### Calculated band gap and electron affinity for films with (010) faces

The table lists the band gap and electron affinity of 10 films with (010) faces, all calculated with r2SCAN+D3(BJ) in the unnamed code. The crystal structures had been relaxed with PBEsol before these calculations.

```
crystal,crystal structure,film,band gap (eV),electron affinity (eV)
GeSn2N4(010),P2_1/m,8.3 Å,0.4,5.484
NbVO4(010),P2_1/c,4.7 Å,0.6,4.869
AlGa2In3As3P3(010),Cm,6.1 Å,0.7,4.766
GaInN2(010),Cm,6.7 Å,1.2,4.476
AlGaIn2As3P(010),Cm,10.3 Å,1.2,4.171
CdSbS2Br(010),C2/m,7.8 Å,2.3,4.066
MgZnCdO3(010),Cm,6.6 Å,1.9,4.019
CaZrS3(010),Pnma,3.7 Å,2.5,3.927
Sc3AlN4(010),C2/m,7.7 Å,0.9,2.654
RbTlTe(010),Pnma,5.1 Å,1.8,1.129
```

GeSn2N4(010) reaches the largest electron affinity in the table (5.484 eV), while RbTlTe(010) has the smallest (1.129 eV). Crystals with a larger band gap mostly have a smaller electron affinity. CdSbS2Br(010) and Sc3AlN4(010) go against this tendency. CdSbS2Br(010) has the larger band gap (2.3 eV against 0.9 eV), yet its electron affinity, 4.066 eV, is larger than that of Sc3AlN4(010), 2.654 eV.